Below are 8 crystals of four elements. The columns give their band gap, density and volume per atom. These values come from PBE+D4+U calculations in VASP 6.6.1. The mean atomic mass does not come from the calculations. The formula fixes it.

```
crystal,structure,band gap (eV),density (g/cm³),mean atomic mass (u),volume per atom (Å³)
Ga2Cu2SeS3,C2,1.379,4.77,55.2,19.21
Cs2AlCuBr6,Fm-3m,1.000,4.75,83.6,29.21
AlInCdO4,R3m,1.004,6.08,45.5,12.42
MgAlInO4,R3m,2.606,4.84,32.9,11.28
Cs2AlCuI6,Fm-3m,0.000,5.08,111.8,36.54
Cs2AlCuCl6,Fm-3m,1.928,3.80,56.9,24.87
In2Cu2SeS3,C2,0.650,5.05,66.5,21.86
ZnAlInO4,R3m,2.244,5.75,38.7,11.18
```

Crystals with a higher mean atomic mass mostly have a larger volume per atom as well. This is a tendency, not a strict rule. An exception: In2Cu2SeS3 has a mean atomic mass of 66.5 u, above the 56.9 u of Cs2AlCuCl6. Its volume per atom, 21.86 Å³, is smaller than the 24.87 Å³ of Cs2AlCuCl6.

Consider the 3 crystals that contain caesium. On average their volume per atom is 30.21 Å³. The other crystals average 15.19 Å³. Cs2AlCuI6 has the largest volume per atom in the table, at 36.54 Å³. ZnAlInO4 has the smallest, at 11.18 Å³.